The table below lists the lattice parameter c, lattice parameter b and band gap of 9 crystals of space group P1 that contain sulfur, all calculated at the PBE level with SIESTA.

| crystal | c (Å) | b (Å) | band gap (eV) |
|---|---|---|---|
| Mg5ZnHg2Se4S4 | 8.37 | 8.371 | 1.50 |
| Mg3Zn3Hg2Se4S4 | 8.30 | 8.298 | 1.22 |
| MgZn2HgSe2S2 | 8.26 | 8.260 | 1.10 |
| AlGaIn2Se4S2 | 7.10 | 6.678 | 0.00 |
| AlGaIn2Se3S3 | 7.04 | 6.613 | 0.00 |
| Zn3CdHg2S6 | 7.01 | 7.006 | 1.04 |
| Zn3Cd2HgS6 | 7.00 | 6.999 | 1.30 |
| AlGaIn2SeS5 | 6.91 | 6.496 | 0.33 |
| ZrVTeS7 | 6.39 | 5.815 | 0.00 |

On the whole, crystals with a larger lattice parameter c also have a larger lattice parameter b, though the tendency is not without exceptions. Compare AlGaIn2Se4S2 with Zn3CdHg2S6: the lattice parameter c is larger for AlGaIn2Se4S2 (7.10 Å, against 7.01 Å), whereas the lattice parameter b is smaller (6.678 Å, against 7.006 Å). Likewise, AlGaIn2Se3S3 has a larger lattice parameter c than Zn3Cd2HgS6 (7.04 Å and 7.00 Å respectively), but the lattice parameter b of AlGaIn2Se3S3, at 6.613 Å, is smaller than that of Zn3Cd2HgS6, at 6.999 Å. If one separates the 3 crystals that contain magnesium from the others, the mean lattice parameter c is 8.31 Å in the first group and 6.91 Å in the second.

Measured band gaps are generally larger than those given by PBE. It should be borne in mind that such calculations say nothing about whether every one of these crystals can be synthesised. Some are purely hypothetical.